Crystals that contain indium compared by transverse speed of sound and Young's modulus

This table gives calculated values of the transverse speed of sound and Young's modulus for 10 crystals that contain indium, obtained with PBE in VASP.

| crystal | structure | transverse speed of sound (km/s) | Young's modulus (GPa) |
|---|---|---|---|
| GaIn2P3 | Cmc2_1 | 2.85 | 91.51 |
| LiInO2 | P-6m2 | 3.02 | 121.06 |
| InS | rock salt | 1.45 | 31.52 |
| In2AsP | P3m1 | 2.33 | 69.47 |
| In2Cd | antifluorite | 0.86 | 13.82 |
| Al4InSb5 | Imm2 | 2.47 | 67.39 |
| In6Sb2AsP3 | P31m | 2.17 | 61.38 |
| LaIn2Sn | P4/mmm | 1.88 | 66.25 |
| ScInN2 | P4/nmm | 4.21 | 278.09 |
| Sc3In2N5 | R-3m | 4.28 | 272.69 |

No crystal in the table exceeds the Young's modulus of ScInN2, which is 278.09 GPa, and none falls below that of In2Cd, which is 13.82 GPa. Sorted by transverse speed of sound, the crystals fall roughly into the same order by Young's modulus. A higher transverse speed of sound usually comes with a higher Young's modulus. Compare Al4InSb5 (transverse speed of sound 2.47 km/s, Young's modulus 67.39 GPa) with In2AsP (transverse speed of sound 2.33 km/s, Young's modulus 69.47 GPa). The transverse speed of sound is higher for Al4InSb5, but the Young's modulus is lower, contrary to the tendency.